### Calculated formation energy, mean nearest-neighbour distance and density across crystals that contain gallium

Using PET-OMat-S in UPET, we calculated the formation energy, mean nearest-neighbour distance and density of 10 crystals that contain gallium, and the results are listed below. The column for mean atomic mass is taken from the formula of each crystal, not from the calculations.

| crystal | formation energy (eV/atom) | mean nearest-neighbour distance (Å) | density (g/cm³) | mean atomic mass (u) |
|---|---|---|---|---|
| AlGa2InSb4 (P222_1) | 0.04 | 2.90 | 6.34 | 96.0 |
| Ga2InSb2As (P3m1) | -0.13 | 2.67 | 5.26 | 95.5 |
| Ga4InSb4P (R3m) | -0.11 | 2.65 | 5.14 | 91.2 |
| Ga2GeTe2Se2 (I-4m2) | -0.15 | 2.68 | 5.75 | 89.3 |
| GaCu6Bi (Pmm2) | 0.07 | 2.57 | 9.45 | 82.5 |
| AlGa3Sb3P (R3m) | -0.18 | 2.54 | 4.76 | 79.1 |
| Ga2In2As3P (Pm) | -0.28 | 2.50 | 5.04 | 78.1 |
| Y4AlGa3N8 (P3m1) | -1.00 | 2.06 | 4.92 | 44.0 |
| Al4Ga4P3N5 (I-42m) | -0.61 | 2.05 | 4.00 | 34.4 |
| AlGa2B3N6 (P31m) | -0.64 | 1.66 | 4.53 | 23.6 |

- A higher density mostly comes with a higher formation energy in this table, though not in every case.
- Counterexample: Ga2GeTe2Se2, density 5.75 g/cm³, formation energy -0.15 eV/atom, against Ga4InSb4P, density 5.14 g/cm³, formation energy -0.11 eV/atom. The density is higher for Ga2GeTe2Se2, the formation energy lower.
- The same happens with Y4AlGa3N8 and Al4Ga4P3N5: Y4AlGa3N8 has a higher density than Al4Ga4P3N5 (4.92 g/cm³ vs. 4.00 g/cm³) but a lower formation energy (-1.00 eV/atom vs. -0.61 eV/atom).
- A mean density of 4.48 g/cm³ applies to the 3 crystals that contain nitrogen, against 5.96 g/cm³ for all other entries.
- Of all entries, GaCu6Bi has the highest density at 9.45 g/cm³, and Al4Ga4P3N5 has the lowest density at 4.00 g/cm³.